We calculated the band gaps of 11 crystals with the rock-salt structure with AM05, using Elk, and the results are collected in the following table. The crystal structures had previously been relaxed with PBE. The mean atomic mass was obtained from the formula and not from the calculations.

```
crystal  mean atomic mass (u)  band gap (eV)
KH                         20            3.4
RbF                        52            5.6
NbC                        52            0.0
YP                         60            0.0
RbCl                       60            4.9
YS                         60            0.0
GaAs                       72            0.0
RbBr                       83            4.3
HfC                        95            0.0
RbI                       106            3.8
PbSe                      143            0.4
```

Descending the group, the band gap declines steadily (RbF 5.6 eV, RbCl 4.9 eV, RbBr 4.3 eV, RbI 3.8 eV). No clear relation between the mean atomic mass and the band gap is apparent in these data.